Calculations with TPSS, carried out in VASP, yielded the maximum atomic spin moment and maximum gap near the Fermi level of the 7 point defects in crystals that contain lithium shown in the table. The crystal structures had previously been relaxed with PBEsol.

```
crystal    crystal structure                                                                 defect  max. spin moment of an atom (μB)  max. gap near the Fermi level (eV)
Li2MnF6             P4_2/mnm                              F vacancy (site 1 of 2), cell of 35 atoms                             3.543                                 0.9
Li2NbBiO6                 R3                             Li vacancy (site 2 of 2), cell of 39 atoms                             0.161                                 1.5
LiTa2AgO6                 R3                             Ta vacancy (site 2 of 2), cell of 39 atoms                             0.351                                 1.9
LiNbF6                   R-3                                                                16.7% O                             0.726                                 2.7
LiNbO3                   R3c                                             Ti-doped, cell of 40 atoms                             0.150                                 3.3
LiCl                    Immm  Cl vacancy, +1.6% biaxial strain in the (110) plane, cell of 31 atoms                             0.010                                 4.1
Li2ZrF6                P-31m                                           Li vacancy, cell of 26 atoms                             0.083                                 7.0
```

As a rule, crystals whose maximum atomic spin moment is larger have a smaller maximum gap near the Fermi level. An exception is formed by LiNbF6 with 16.7% O and the Li vacancy in Li2NbBiO6: LiNbF6 with 16.7% O has the larger maximum atomic spin moment (0.726 μB against 0.161 μB), yet its maximum gap near the Fermi level is larger (2.7 eV against 1.5 eV).